Computed density and volume per atom for crystals that contain sulfur

For 10 crystals that contain sulfur, we calculate the density and volume per atom with SevenNet-0, running the calculations in SevenNet, and collect the results in the table below. The formula alone fixes the mean atomic mass, so this column is not a computed result.

| crystal | density (g/cm³) | mean atomic mass (u) | volume per atom (Å³) |
|---|---|---|---|
| Zn4P2S (P4/mmm) | 4.6 | 50.79 | 18.50 |
| Lu3ScS4 (Pm-3m) | 7.6 | 87.26 | 19.13 |
| MgCd3S4 (P2_1/m) | 5.1 | 61.22 | 20.12 |
| ZnCd5S6 (P31m) | 4.5 | 68.32 | 25.18 |
| MoSO (half-Heusler) | 6.0 | 48.00 | 13.33 |
| GeSb2Te3S (Imm2) | 5.6 | 104.43 | 30.86 |
| MnS (R-3m) | 4.3 | 43.50 | 16.84 |
| Sc4S3O3 (P2/m) | 3.4 | 32.40 | 15.80 |
| Sr2CeWS6 (P4/mmm) | 4.5 | 69.16 | 25.68 |
| Zn4Bi2S (P4/mmm) | 6.7 | 101.65 | 25.31 |

Where the volume per atom is larger, the mean atomic mass tends to be higher too. Compare ZnCd5S6 with Lu3ScS4. The volume per atom is larger for ZnCd5S6, 25.18 Å³ against 19.13 Å³, and still the mean atomic mass of ZnCd5S6 is lower: 68.32 u against 87.26 u. Between MoSO, at 13.33 Å³, and GeSb2Te3S, at 30.86 Å³, lie the volumes per atom of all the other crystals.